I calculated the band gaps for 12 crystals of three elements with WC, using GPAW 26.7.0, and put the results in the table below. Structural relaxation was done separately, with HSE06, before any of these values were calculated. The values for mean atomic mass follow from the formula alone and weren't calculated.

| crystal | structure | band gap (eV) | mean atomic mass (u) |
|---|---|---|---|
| CdPb5S6 | C2/m | 0.8 | 112 |
| GePbTe2 | Pm | 0.5 | 134 |
| Hf2CN4 | P-3m1 | 2.4 | 61 |
| CsPbI3 | Cmcm | 2.3 | 144 |
| SrZrN2 | R-3m | 0.2 | 52 |
| SrHfO3 | I4/mcm | 4.0 | 63 |
| Ge3PbTe4 | R3m | 0.5 | 117 |
| CsBaI3 | Cmcm | 3.7 | 130 |
| KNbO3 | P4mm | 1.6 | 36 |
| Li9BiSb2 | Immm | 0.6 | 43 |
| Al2BAs3 | Imm2 | 0.6 | 48 |
| GePb3Te4 | R3m | 0.7 | 151 |

At the top end for band gap is SrHfO3 with 4.0 eV. At the bottom is SrZrN2 with 0.2 eV. As far as this table goes, the mean atomic mass doesn't follow the band gap in any consistent way. Taking the 3 crystals that contain germanium as one group, their mean band gap is 0.6 eV, while the other crystals average 1.8 eV.